The density and elastic constant C12 of crystals that contain copper

The values in the table are the density and elastic constant C12 of 14 crystals that contain copper, each calculated with SevenNet-0 in SevenNet.

```
crystal,structure,density (g/cm³),C12 (GPa)
Na5CuSb2,R-3m,3.316,22
Sc4Al2CuIr,R-3m,5.528,76
GaInCu2O4,P-3m1,6.095,94
CeZnCuO4,I4mm,6.353,128
CuH,wurtzite,6.666,114
Al3CuPt,P3m1,7.182,107
Mn2NiCuSb2,P-4m2,7.247,72
Ni2CuSi,Heusler,7.848,178
AlCo3Cu4,P3m1,8.019,146
In2CuAg,P3m1,8.079,51
CoCu,NiAs type,8.895,135
Co3Ni3Cu2,P4mm,8.953,145
TiCu2Ir,F-43m,11.239,174
CoCuW8Si2,P422,15.754,305
```

The density and the elastic constant C12 tended to go up together in this table. A counterexample came from In2CuAg and CeZnCuO4: with 8.079 g/cm³ the density of In2CuAg was higher than the 6.353 g/cm³ of CeZnCuO4, but its elastic constant C12 of 51 GPa was lower than 128 GPa. CoCu and Ni2CuSi likewise went against the trend. With 8.895 g/cm³, CoCu had a higher density than Ni2CuSi with 7.848 g/cm³, while the elastic constant C12 of CoCu, 135 GPa, was lower than that of Ni2CuSi, 178 GPa. The highest density belonged to CoCuW8Si2 (15.754 g/cm³), the lowest to Na5CuSb2 (3.316 g/cm³).